Table of maximum shift of a host atom and defect formation energy for point defects in crystals that contain copper

Calculated values of maximum shift of a host atom and defect formation energy are given for 17 point defects in crystals that contain copper. All calculations were carried out in UPET 0.3.1 at the PET-OMat-S level.

```
crystal     crystal structure                                                defect  max. shift of a host atom (Å)  defect formation energy (eV)
GaInCu2O4               P-3m1                          In vacancy, cell of 31 atoms                           0.12                           5.5
InCuO2                   R-3m                   Cu-on-In antisite, cell of 28 atoms                           0.06                           3.0
ScZrCu2                P4/mmm                          Sc vacancy, cell of 31 atoms                           0.16                           2.2
Hf2CoCu                P4/mmm                   Hf-on-Co antisite, cell of 32 atoms                           0.11                           2.1
NiCuSb2                 P-3m1                          Sb vacancy, cell of 35 atoms                           0.22                           1.4
MgCu4Sn                 F-43m                   Sn-on-Cu antisite, cell of 24 atoms                           0.15                           1.2
MgCu                     P4mm           Cu vacancy (13-fold site), cell of 23 atoms                           0.12                           0.8
Al8Cu3Rh                   C2  Cu vacancy (next to 8 Al and 2 Cu), cell of 35 atoms                           0.10                           0.8
CuSe2                    Pnnm                      H interstitial, cell of 25 atoms                           0.43                           0.6
KCuH3                  I4/mcm                          Cu vacancy, cell of 29 atoms                           1.05                           0.6
InCu7O4                  P2/m                      H interstitial, cell of 25 atoms                           1.21                           0.4
CuAu                   P4/mmm                   Au-on-Cu antisite, cell of 32 atoms                           0.08                           0.2
In4CuAg                  I422                   In-on-Cu antisite, cell of 24 atoms                           0.16                           0.1
Mg2CuAgSb2                R3m                     Li interstitial, cell of 25 atoms                           0.14                          -0.1
AlCu                     R-3m                   Cu-on-Al antisite, cell of 32 atoms                           0.06                          -0.3
CuAgRu                   I4mm                   Cu-on-Ru antisite, cell of 27 atoms                           0.15                          -1.1
ZrTlCuN2                P-4m2                     Zr interstitial, cell of 41 atoms                           0.87                          -1.2
```

No clear relation between the defect formation energy and the maximum shift of a host atom is seen in this table. The average defect formation energy differs between the 3 crystals that contain oxygen (3.0 eV) and the rest of the table (0.5 eV). Of all entries, the In vacancy in GaInCu2O4 has the highest defect formation energy, at 5.5 eV, and the Zr interstitial in ZrTlCuN2 the lowest, at -1.2 eV. Only neutral defects are included, and their energies are taken relative to the pure elements with which atoms are exchanged.